For 11 crystals that contain nitrogen, the minimum direct gap and maximum zone-centre phonon frequency without LO shift were calculated with LDA, using SIESTA 5.4.2. The results are given in the following table.

```
crystal  structure  minimum direct gap (eV)  max. phonon at Γ, no LO shift (cm⁻¹)
AlBPN        P-6m2                    0.926                                  1054
Si2N2O      Cmc2_1                    5.661                                  1051
Sc2InN3       Immm                    1.521                                   562
Ba2ZnN2     I4/mmm                    0.366                                   655
Sc4InN5       C2/m                    1.300                                   611
InBPN          R3m                    0.162                                   988
B2PN         P-6m2                    0.444                                  1376
B2PN         P-4m2                    0.430                                   938
NaN3          R-3m                    4.090                                  2199
ScInN2        R-3m                    2.690                                   594
YGaN2        P-4m2                    1.879                                   614
```

The minimum direct gap ranged from 0.162 eV for InBPN to 5.661 eV for Si2N2O. For these crystals, the maximum zone-centre phonon frequency without LO shift was not a useful guide to the minimum direct gap, as the two showed no clear relation. A similar maximum zone-centre phonon frequency without LO shift did not imply a similar minimum direct gap: AlBPN and Si2N2O, with 1054 cm⁻¹ and 1051 cm⁻¹, had a minimum direct gap of 0.926 eV and 5.661 eV respectively.